Calculated lattice parameter a, Fermi velocity and formation energy of crystals of space group F-43m that contain germanium

For 12 crystals of space group F-43m that contain germanium, the table gives the lattice parameter a, Fermi velocity and formation energy as calculated with PBEsol in VASP.

```
crystal	a (Å)	mean Fermi velocity (×10⁵ m/s)	formation energy (eV/atom)
ZnCd2Ge	6.772	9.697	0.2070
LiCd2Ge	6.728	9.120	-0.0625
Ag2HgGe	6.666	8.567	0.1806
MgZnAgGe	6.522	9.812	0.0578
Ag2AuGe	6.487	10.583	0.0301
ZnAg2Ge	6.436	8.238	0.1462
Zn2AuGe	6.407	9.659	0.1255
MnNiPtGe	5.971	4.561	-0.2283
MnNiPdGe	5.942	4.723	-0.2206
Li2CuGe	5.884	9.442	-0.3358
MnNiRhGe	5.878	3.520	-0.2799
MnFeCoGe	5.629	1.587	-0.2260
```

Highest value of Fermi velocity: Ag2AuGe, 10.583 ×10⁵ m/s. Lowest value: MnFeCoGe, 1.587 ×10⁵ m/s. In most cases, a crystal whose lattice parameter a is larger also has a higher Fermi velocity. Compare LiCd2Ge with Ag2AuGe: the lattice parameter a is 6.728 Å and 6.487 Å, so LiCd2Ge has the larger lattice parameter a. The Fermi velocity of LiCd2Ge (9.120 ×10⁵ m/s) is nevertheless lower than that of Ag2AuGe (10.583 ×10⁵ m/s). Mean Fermi velocity: 3.598 ×10⁵ m/s for the 4 crystals that contain manganese, 9.390 ×10⁵ m/s for the rest. Compare Li2CuGe and MnNiRhGe: lattice parameter a 5.884 Å and 5.878 Å, Fermi velocity 9.442 ×10⁵ m/s and 3.520 ×10⁵ m/s. The first pair is close, the second is not.